r2SCAN calculations in VASP 6.6.1 supplied the density of states near the Fermi level, density, lattice parameter a and Fermi velocity of the 11 crystals of the CsCl type in the following table.

```
crystal  DOS within 0.2 eV of the Fermi level (states/eV per atom)  density (g/cm³)  a (Å)  mean Fermi velocity (×10⁵ m/s)
ZnRh                                                         0.590           10.449   2.99                            5.99
ZnRe                                                         0.833           15.187   3.02                            5.82
PdRu                                                         1.024           11.925   3.07                            5.13
TiRe                                                         0.774           13.002   3.10                            6.05
NbAg                                                         0.717            9.350   3.29                            3.52
ZrPd                                                         1.067            8.800   3.34                            5.17
TiIn                                                         0.912            7.006   3.38                            2.96
AgSn                                                         0.333            8.517   3.54                           12.81
LaBe                                                         0.861            5.207   3.61                            4.63
YCd                                                          0.839            6.402   3.74                            4.32
ThLa                                                         2.134            8.982   4.09                            3.57
```

Sorting the table by lattice parameter a shows the density decreasing for the most part. ThLa and TiIn do not fit the pattern. With 4.09 Å, ThLa has a larger lattice parameter a than TiIn with 3.38 Å, yet the density of ThLa (8.982 g/cm³) is higher than that of TiIn (7.006 g/cm³). Another exception is found for TiRe and ZnRh. The lattice parameter a of TiRe (3.10 Å) is larger than that of ZnRh (2.99 Å), whereas the density of TiRe, at 13.002 g/cm³, is higher than the 10.449 g/cm³ obtained for ZnRh. The density ranges from 5.207 g/cm³ for LaBe to 15.187 g/cm³ for ZnRe. The lattice parameter a hardly separates ZnRh (2.99 Å) from ZnRe (3.02 Å), yet the density does, at 10.449 g/cm³ and 15.187 g/cm³.